# Calculated Fermi velocity, formation energy and volume per atom of crystals that contain hafnium

Calculations with PBE in VASP 6.6.1 yield the Fermi velocity, formation energy and volume per atom of 9 crystals that contain hafnium, which the table collects. The mean atomic mass is not a result of the calculations but follows directly from the formula.

```
crystal           mean atomic mass (u)  mean Fermi velocity (×10⁵ m/s)  formation energy (eV/atom)  volume per atom (Å³)
YHf2Nb (Pmm2)                    134.7                             2.6                        0.21                23.141
HfNb (Cmmm)                      135.7                             4.1                        0.13                19.942
HfAl (P4/mmm)                    102.7                             5.1                       -0.35                18.841
HfTiGe2 (Cmmm)                    92.9                             3.7                       -0.45                17.625
ZrHfAsC (P4/mmm)                  89.2                             7.2                       -0.56                16.661
Hf2CuPt (P4/mmm)                 153.9                             3.5                       -0.57                17.684
HfWN (P3m1)                      125.4                             6.2                       -0.67                13.763
HfNbCN (P4/mmm)                   74.4                             7.7                       -1.16                11.506
BaHfO2 (R3m)                      87.0                             1.9                       -2.29                20.500
```

With 7.7 ×10⁵ m/s, HfNbCN has the highest Fermi velocity of all, while the Fermi velocity of BaHfO2, 1.9 ×10⁵ m/s, is the lowest in the table. Crystals with a larger volume per atom tend to have a lower Fermi velocity, though not without exception. HfNb and Hf2CuPt depart from this pattern. The volume per atom is larger for HfNb (19.942 Å³) than for Hf2CuPt (17.684 Å³), yet the Fermi velocity of HfNb, at 4.1 ×10⁵ m/s, is higher than the 3.5 ×10⁵ m/s found for Hf2CuPt.